Crystals of three elements: Poisson's ratio, mean nearest-neighbour distance and Debye temperature

The table lists the Poisson's ratio, mean nearest-neighbour distance and Debye temperature of 8 crystals of three elements. All values were calculated with MACE-MPA-0 in MACE 0.3.16.

| crystal | Poisson's ratio | mean nearest-neighbour distance (Å) | elastic Debye temperature (K) |
|---|---|---|---|
| CoCuSn8 (C222) | 0.36 | 2.71 | 177 |
| Al3SbAs2 (Cmcm) | 0.32 | 2.64 | 299 |
| Y3SbP2 (Immm) | 0.23 | 2.84 | 359 |
| GdCoNi4 (Cmmm) | 0.30 | 2.48 | 380 |
| LiMgP (Pnma) | 0.26 | 2.56 | 516 |
| CaZnO2 (I4_1/amd) | 0.29 | 2.11 | 519 |
| ZrTaC2 (P4/mmm) | 0.23 | 2.29 | 666 |
| YSc3B8 (P6/mmm) | 0.19 | 2.05 | 954 |

Where the Poisson's ratio was higher, the Debye temperature was mostly lower. An example that did not follow was CaZnO2 against Y3SbP2. The Poisson's ratio was 0.29 for CaZnO2 and 0.23 for Y3SbP2, yet the Debye temperature of CaZnO2 (519 K) was higher than that of Y3SbP2 (359 K). Of all entries, CoCuSn8 had the highest Poisson's ratio, at 0.36, and YSc3B8 the lowest, at 0.19.